### Density, mean nearest-neighbour distance and maximum atomic spin moment calculated for crystals that contain manganese

We calculated the density, mean nearest-neighbour distance and maximum atomic spin moment of 10 crystals that contain manganese with LDA in CP2K. The table gives the values. The column for mean atomic mass was filled in from the formulas, not from the calculations.

\begin{tabular}{lrrrr}
\hline
crystal & density (g/cm³) & mean nearest-neighbour distance (Å) & max. spin moment of an atom (μB) & mean atomic mass (u) \\
\hline
MnCdS2 (R3m) & 4.32 & 2.391 & 4.660 & 57.9 \\
MnHgS2 (R3m) & 5.95 & 2.388 & 4.630 & 79.9 \\
MnZnS2 (R3m) & 3.93 & 2.314 & 4.614 & 46.1 \\
MnTe (rock salt) & 6.94 & 2.795 & 4.395 & 91.3 \\
CaMgMn2Bi4 (Pmm2) & 8.46 & 2.972 & 4.052 & 126.3 \\
MnNi2Sn (Heusler) & 9.43 & 2.553 & 3.677 & 72.8 \\
MnS2 (Fd-3m) & 4.01 & 2.285 & 2.943 & 39.7 \\
MnO2 (Pnnm) & 5.49 & 1.850 & 2.524 & 29.0 \\
MnO2 (P4\_2/mnm) & 5.48 & 1.850 & 2.523 & 29.0 \\
Mn2SeS (P4mm) & 5.55 & 2.236 & 1.474 & 55.2 \\
\hline
\end{tabular}

For MnZnS2 2.314 Å, MnCdS2 2.391 Å, MnHgS2 2.388 Å, which differed only in one element taken from further down the same group, the mean nearest-neighbour distance did not rise or fall consistently. The mean nearest-neighbour distance and the mean atomic mass mostly rose together: crystals with a larger mean nearest-neighbour distance generally showed a higher mean atomic mass. Against this tendency, MnCdS2 had a larger mean nearest-neighbour distance than MnHgS2 (2.391 Å against 2.388 Å) but a mean atomic mass that was lower (57.9 u against 79.9 u).